Calculated minimum optical phonon frequency, density and bulk modulus for crystals of three elements

Here we compare 9 crystals of three elements. We calculate their minimum optical phonon frequency, density and bulk modulus with PET-MAD-S 1.6, using UPET 0.3.1.

| crystal | structure | min. optical phonon at Γ (cm⁻¹) | density (g/cm³) | bulk modulus (GPa) |
|---|---|---|---|---|
| Mg5Cd3S8 | P222 | 56.8 | 3.141 | 59.62 |
| SiSn2Pb5 | P3m1 | 18.4 | 7.273 | 36.35 |
| Cu3Ag3Sn2 | Pm | 46.5 | 9.451 | 95.22 |
| Hg5SeS4 | I-4m2 | 18.8 | 7.487 | 52.35 |
| TaNb4N5 | I4/m | 92.1 | 9.521 | 266.15 |
| Ta2NbC3 | Immm | 60.1 | 12.168 | 244.03 |
| Si3Ge5Pb2 | R3m | 22.8 | 5.641 | 59.05 |
| ZrAlAg | Imma | 85.8 | 6.936 | 109.56 |
| Zr3HfO8 | C222 | 110.1 | 5.614 | 176.43 |

Crystals with a higher bulk modulus mostly have a higher minimum optical phonon frequency as well. The tendency fails for Cu3Ag3Sn2 against Mg5Cd3S8: the bulk modulus of Cu3Ag3Sn2 is higher (95.22 GPa versus 59.62 GPa), and still its minimum optical phonon frequency is lower (46.5 cm⁻¹ versus 56.8 cm⁻¹).